Computed volume per atom, density and minimum direct gap for crystals of two elements

For 12 crystals of two elements, the volume per atom, density and minimum direct gap given below were calculated at the r2SCAN0 level using VASP 6.6.1. The mean atomic mass column follows from the formulas and is not an outcome of the calculations.

```
crystal    structure  volume per atom (Å³)  mean atomic mass (u)  density (g/cm³)  minimum direct gap (eV)
PbS        rock salt                26.416                119.63              7.5                    1.643
GaSb     zinc blende                28.242                 95.74              5.6                    1.825
InAs        wurtzite                27.809                 94.87              5.7                    1.470
BaO        rock salt                20.977                 76.66              6.1                    4.215
InP      zinc blende                25.265                 72.90              4.8                    2.453
Cu2Se          Pn-3m                23.459                 68.69              4.9                    3.844
La2O3          P-3m1                16.231                 65.16              6.7                    6.494
Cu2S           Pn-3m                20.035                 53.05              4.4                    3.604
GaP      zinc blende                19.969                 50.35              4.2                    3.951
Cu2O           Pn-3m                12.895                 47.70              6.1                    2.982
MgO        rock salt                 9.069                 20.15              3.7                    8.111
BeO        rock salt                 5.836                 12.51              3.6                   12.374
```

As a rule, though not without exception, the crystals with a higher mean atomic mass also show a larger volume per atom. The tendency does not hold for PbS compared with GaSb. Although the mean atomic mass of PbS is higher, 119.63 u as opposed to 95.74 u, its volume per atom of 26.416 Å³ is smaller than the 28.242 Å³ of GaSb. Separating the table into the 5 crystals that contain oxygen and the rest gives mean values of volume per atom of 13.002 Å³ and 24.456 Å³, respectively.